Calculations with r2SCAN in the unnamed plane-wave code gave the maximum atomic spin moment and change in volume per atom of the 6 antimony-doped crystals in this table.

```
crystal   crystal structure                      defect  max. spin moment of an atom (μB)  change in volume (%)
MnCo2Si             Heusler  Sb-doped, cell of 32 atoms                              3.26                   2.8
PbTiO3               P2_1/m  Sb-doped, cell of 30 atoms                              0.36                  -1.0
YScSi2O7                 C2  Sb-doped, cell of 33 atoms                              0.22                   2.9
Cu3PS4               Pmn2_1  Sb-doped, cell of 32 atoms                              0.18                   2.8
Mg2SiO4              Cmc2_1  Sb-doped, cell of 42 atoms                              0.15                   5.2
MgTiO3                  R-3  Sb-doped, cell of 40 atoms                              0.12                   2.9
```

Crystals with a larger change in volume per atom mostly have a smaller maximum atomic spin moment. Sb-doped MnCo2Si breaks this tendency: its change in volume per atom is larger than that of Sb-doped PbTiO3 (2.8 % against -1.0 %), yet its maximum atomic spin moment is larger (3.26 μB against 0.36 μB).